This table covers 13 crystals of three elements. Their band gap and volume per atom were calculated with r2SCAN+D3(BJ) using VASP 6.6.1.

| crystal | structure | band gap (eV) | volume per atom (Å³) |
|---|---|---|---|
| MgSiN2 | Pna2_1 | 4.908 | 10.5 |
| H10C15O2 | P-1 | 1.854 | 9.1 |
| AlInAs2 | P-4m2 | 1.291 | 25.1 |
| MoTeSe | C2/m | 0.909 | 23.1 |
| HfTiS6 | Pm | 0.867 | 19.4 |
| Ga8Te3Se5 | P3m1 | 0.852 | 26.6 |
| Zr2TiSe6 | C2/m | 0.253 | 24.3 |
| Zr2CS2 | I4/mmm | 0.000 | 20.7 |
| TaWS4 | P-3m1 | 0.000 | 18.7 |
| PtSnTe4 | P3m1 | 0.000 | 28.5 |
| TaMoS4 | P-6m2 | 0.000 | 18.7 |
| B2SbN | Cmm2 | 0.000 | 15.6 |
| HfWS4 | P-6m2 | 0.000 | 19.8 |

No clear relation between band gap and volume per atom appears in this table.